The table below gives the net spin moment per atom and volume per atom of 10 crystals of three elements, calculated with PBEsol in Quantum ESPRESSO 7.5.

```
crystal  structure  net moment per atom (μB)  volume per atom (Å³)
MnBiO3          R3                      0.20                 11.89
FeCoNi2       R-3m                      1.38                 10.58
TiTaO4        Cmmm                      0.10                 11.08
Cr6As5P        R32                      1.08                 14.96
MgFe2O3     I4/mmm                      1.33                  9.49
FeNiB2        Amm2                      0.24                  7.75
MnNiCl4     P4/nbm                      0.50                 19.05
TiRuO4        Cmmm                      0.18                 10.45
AlNi2O4     spinel                      0.43                  9.35
CsVBr3    P6_3/mmc                      0.60                 30.64
```

Of the crystals listed, CsVBr3 has the largest volume per atom (30.64 Å³) and FeNiB2 the smallest volume per atom (7.75 Å³). Judged from this table, net spin moment per atom and volume per atom are not related in any obvious manner.